## Maximum atomic spin moments across a set of crystals of space group Fmmm

These 6 crystals of space group Fmmm are listed with their maximum atomic spin moments, which we calculated with LDA in VASP. Before these calculations, the structures had been relaxed with PBE. Mean atomic mass is read off the composition, so it is not a result of the runs.

```
crystal,max. spin moment of an atom (μB),mean atomic mass (u)
MnFeB,0.91,40.5
FeNiB,1.39,41.8
FeCoB,1.67,41.9
FeMoB,1.47,54.2
MnFe3Co2Ni2,3.06,57.2
FePtB,2.19,87.2
```

The largest maximum atomic spin moment belongs to MnFe3Co2Ni2, at 3.06 μB, and the smallest maximum atomic spin moment to MnFeB, at 0.91 μB. Crystals with a larger maximum atomic spin moment tend to have a higher mean atomic mass as well, though not in every case. FeCoB breaks this: its maximum atomic spin moment is larger than that of FeMoB, 1.67 μB against 1.47 μB, yet its mean atomic mass is lower, 41.9 u against 54.2 u.